## Calculated electron affinity and minimum direct gap, films with (11-20) faces that contain selenium

Below are electron affinity and minimum direct gap for 12 films with (11-20) faces that contain selenium. All numbers come from our own PBEsol calculations in Quantum ESPRESSO.

```
crystal            crystal structure    film  electron affinity (eV)  minimum direct gap (eV)
MgGeSe3(11-20)                   R3c  13.2 Å                    5.38                      0.6
Hg3Te2Se(11-20)                 P3m1   9.0 Å                    4.45                      0.5
GaAuTeSe(11-20)                  R3m   8.6 Å                    4.29                      0.9
CdSe(11-20)                 wurtzite   4.3 Å                    3.74                      2.1
ZnCd3Se4(11-20)                 P3m1   8.4 Å                    4.20                      1.6
Cd5Te2SeS2(11-20)                R3m   6.5 Å                    4.03                      1.5
Cd5SeS4(11-20)                   R3m   8.3 Å                    4.36                      1.6
Zn3SeS2(11-20)                   R3m   7.7 Å                    3.59                      2.4
Zn5TeSe2S2(11-20)                R3m   6.0 Å                    3.58                      2.1
Zn5Te3Se2(11-20)                 R3m   8.4 Å                    3.59                      1.7
MgHgTeSe(11-20)                  R3m   6.7 Å                    4.02                      1.4
GeSe(11-20)                      R3m   7.8 Å                    4.19                      0.8
```

The electron affinity is largest for MgGeSe3(11-20) (5.38 eV) and smallest for Zn5TeSe2S2(11-20) (3.58 eV). We see a general tendency for a larger electron affinity to go with a smaller minimum direct gap. Cd5SeS4(11-20) and GeSe(11-20) do not fit the tendency. With the larger electron affinity (4.36 eV against 4.19 eV), Cd5SeS4(11-20) still has the larger minimum direct gap (1.6 eV against 0.8 eV). The comparison of ZnCd3Se4(11-20) with MgHgTeSe(11-20) yields a further exception. Here ZnCd3Se4(11-20) shows the larger electron affinity, 4.20 eV against 4.02 eV for MgHgTeSe(11-20), and still its minimum direct gap is larger, namely 1.6 eV rather than 1.4 eV. Mean electron affinity: 3.74 eV for the 4 crystals that contain zinc, 4.31 eV for all others. A close match in electron affinity (4.20 eV for ZnCd3Se4(11-20), 4.19 eV for GeSe(11-20)) goes with a clear difference in minimum direct gap (1.6 eV against 0.8 eV).